## Net spin moment per atom and formation energy of crystals that contain mercury

For 15 crystals that contain mercury, the net spin moment per atom and formation energy were calculated with PBE+U using VASP, and the results are collected in the table below. The mean atomic mass is determined by the formula and does not depend on the calculations.

```
crystal,net moment per atom (μB),mean atomic mass (u),formation energy (eV/atom)
VMnHgO4 (Cmcm),0.00,52.92,-1.76
FeHgF5 (C2/c),0.00,50.20,-2.24
Mn2HgF6 (P4_2/mnm),0.00,47.16,-2.54
FeHg3OF6 (P6_3mc),0.00,71.60,-1.68
V5Hg3O14 (P31m),0.02,49.11,-1.81
Ba2Ni7Hg3O14 (C2/m),0.15,58.13,-1.13
Cr3Hg2O8 (P4bm),0.15,52.70,-1.34
NiHg2F6 (P4_2/mnm),0.22,63.76,-1.90
NaCrHgF6 (P4_2nm),0.33,43.28,-2.62
MnHg4B2O6 (Pnnm),0.38,74.99,-1.48
Cr2Al2HgO7 (C2/c),0.50,39.21,-2.28
MnGaHgF6 (P321),0.54,48.80,-2.46
MnHg2F6 (P4_2/mnm),0.56,63.35,-2.12
Co5HgF12 (Cmmm),0.83,40.18,-2.23
Eu2Hg2RhGe5 (Ibam),1.42,117.12,-0.35
```

There is a general tendency for the mean atomic mass to rise with the formation energy: a higher formation energy mostly goes with a higher mean atomic mass. Compare Cr3Hg2O8 with NiHg2F6: Cr3Hg2O8 has the higher formation energy (-1.34 eV/atom against -1.90 eV/atom) but the lower mean atomic mass (52.70 u against 63.76 u). For the 8 crystals that contain fluorine, the mean formation energy comes to -2.22 eV/atom. For all other crystals it is -1.45 eV/atom. Of the crystals in the table, Eu2Hg2RhGe5 has the highest formation energy (-0.35 eV/atom) and NaCrHgF6 the lowest formation energy (-2.62 eV/atom).

These results do not show whether each crystal can be made, and a number of them are purely hypothetical.